Worked example with crystals that contain magnesium and their Young's modulus, elastic constant C13 and longitudinal speed of sound

For this exercise we took 10 crystals that contain magnesium and calculated their Young's modulus, elastic constant C13 and longitudinal speed of sound with PBE, using the unnamed plane-wave code. The results are in the table.

| crystal | Young's modulus (GPa) | C13 (GPa) | longitudinal speed of sound (km/s) |
|---|---|---|---|
| Mg3Cd3Se5S (P3m1) | 41.9 | 32.04 | 3.994 |
| BaSr2MgGe2O8 (P-3m1) | 128.7 | 40.35 | 5.577 |
| MgZn4S5 (R3m) | 75.7 | 38.55 | 5.407 |
| MgZnO2 (P-4m2) | 117.3 | 106.64 | 6.597 |
| CaMgNb2P4 (P4/mmm) | 153.8 | 43.18 | 6.652 |
| Mg6Si2B (P-62m) | 102.2 | 37.58 | 7.319 |
| MgPb (R-3m) | 36.8 | 28.01 | 2.793 |
| Mg2ZrTiS6 (R3) | 82.6 | 46.77 | 6.075 |
| MgZnGe2O6 (R3) | 189.8 | 72.29 | 6.895 |
| MgZnCdTe3 (P3m1) | 39.3 | 23.39 | 3.411 |

The Young's modulus and the longitudinal speed of sound tended to move together. Crystals whose Young's modulus was higher mostly had a longitudinal speed of sound that was higher. The trend breaks for BaSr2MgGe2O8 and Mg6Si2B. Although the Young's modulus of BaSr2MgGe2O8 is higher (128.7 GPa, compared with 102.2 GPa for Mg6Si2B), the longitudinal speed of sound of BaSr2MgGe2O8 is lower (5.577 km/s, compared with 7.319 km/s). Looking down the Young's modulus column, we found the largest value for MgZnGe2O6 (189.8 GPa) and the smallest for MgPb (36.8 GPa).